The table below lists the mean nearest-neighbour distance and surface energy of 8 films with (11-20) faces, calculated with MACE-MPA-0+D3(BJ) in MACE 0.3.16.

```
crystal            crystal structure    film  mean nearest-neighbour distance (Å)  surface energy (J/m²)
MgZnO2(11-20)                   P3m1   4.9 Å                                1.926                  1.491
LuGaO3(11-20)                    R3c  10.8 Å                                1.942                  1.471
AlGaInAs3(11-20)                P3m1   8.1 Å                                2.477                  0.731
Ti2Pt2SiGe(11-20)                R3m   6.2 Å                                2.495                  2.265
CaCdGeP2(11-20)               P6_3mc   7.9 Å                                2.528                  0.757
InCdSbS(11-20)                   R3m   6.6 Å                                2.593                  0.498
MgHgTeSe(11-20)                  R3m   6.7 Å                                2.642                  0.372
Cd2TeSe(11-20)                   R3m   4.5 Å                                2.652                  0.328
```

The surface energy ranges from 0.328 J/m² for Cd2TeSe(11-20) to 2.265 J/m² for Ti2Pt2SiGe(11-20). The mean nearest-neighbour distance and the surface energy broadly move in opposite directions: crystals with a larger mean nearest-neighbour distance mostly show a lower surface energy. Ti2Pt2SiGe(11-20) and LuGaO3(11-20) go against this tendency. Ti2Pt2SiGe(11-20) has the larger mean nearest-neighbour distance (2.495 Å against 1.942 Å), yet its surface energy is higher (2.265 J/m² against 1.471 J/m²).